### Table of volume per atom and Fermi velocity for crystals of the CsCl type that contain ruthenium

This table holds calculated volume per atom and Fermi velocity for 6 crystals of the CsCl type that contain ruthenium. The method was LAK, run in VASP.

```
crystal,volume per atom (Å³),mean Fermi velocity (×10⁵ m/s)
TaRu,16.35,3.375
NiRu,12.65,4.966
AlRu,13.54,5.696
GaRu,14.07,4.784
VRu,13.80,3.148
TiRu,15.05,7.085
```

The volume per atom ranges from 12.65 Å³ for NiRu to 16.35 Å³ for TaRu. Sorting by the volume per atom does not sort the Fermi velocity in any clear way.